We calculated the bulk modulus, Young's modulus, mean nearest-neighbour distance and lattice parameter c for 9 crystals of space group Imma that contain zinc, using PET-OMat-S in UPET 0.3.1, and collected the results in the table that follows.

```
crystal	bulk modulus (GPa)	Young's modulus (GPa)	mean nearest-neighbour distance (Å)	c (Å)
ZnSnH6	23.6	43.59	1.8281	9.97
ZnGeH6	27.0	43.79	1.6868	9.56
ZnSiH6	24.8	40.47	1.6195	9.47
ZnCoSiO4	166.8	182.95	1.8695	8.54
TiZnNiO4	161.2	186.26	1.9864	8.51
MnZnNiO4	154.5	178.84	1.9524	8.49
YZnSn	60.0	47.54	2.9609	8.20
ZrVZn	115.2	147.75	2.6592	7.72
HfZnCd	99.3	128.00	2.8455	7.63
```

Of all the crystals here, the lattice parameter c is largest for ZnSnH6 (9.97 Å) and smallest for HfZnCd (7.63 Å). If you sort by mean nearest-neighbour distance, the lattice parameters c tend to drop as you go, so a larger mean nearest-neighbour distance mostly goes with a smaller lattice parameter c. The tendency does not hold for every pair. ZnSnH6 has the larger mean nearest-neighbour distance (1.8281 Å against 1.6195 Å for ZnSiH6), yet its lattice parameter c of 9.97 Å is larger than that of ZnSiH6, at 9.47 Å. In ZnSiH6 9.47 Å, ZnGeH6 9.56 Å, ZnSnH6 9.97 Å, one element steps down its group while the rest stay put, and each step raises the lattice parameter c.